Crystals of space group P4/mmm, calculated basal-plane phonon-limited resistivity at 300 K and electron mean free path at 300 K

The table below lists the basal-plane phonon-limited resistivity at 300 K and electron mean free path at 300 K of 8 crystals of space group P4/mmm, calculated with PBEsol in the unnamed code.

```
crystal   basal-plane phonon-limited resistivity at 300 K (μΩ cm)  electron mean free path at 300 K (nm)
Al3RhIr2                                                      5.1                                  73.87
Al3Ni2Rh                                                      8.3                                  17.41
Al3RhRu2                                                      8.4                                  10.34
TaPt                                                         10.2                                   9.46
TaAu                                                         10.7                                   7.03
TaRh                                                         13.1                                   6.19
TaIr                                                         14.4                                   6.05
AuRh                                                         10.4                                   5.94
```

The electron mean free path at 300 K ranges from 5.94 nm for AuRh to 73.87 nm for Al3RhIr2. In most cases, the crystal with the higher basal-plane phonon-limited resistivity at 300 K has the shorter electron mean free path at 300 K. Compare TaRh and AuRh: TaRh has a higher basal-plane phonon-limited resistivity at 300 K, 13.1 μΩ cm against 10.4 μΩ cm, and still its electron mean free path at 300 K of 6.19 nm is longer than the 5.94 nm of AuRh. For the 3 entries that contain aluminium, the electron mean free path at 300 K averages 33.87 nm. The remaining entries average 6.93 nm.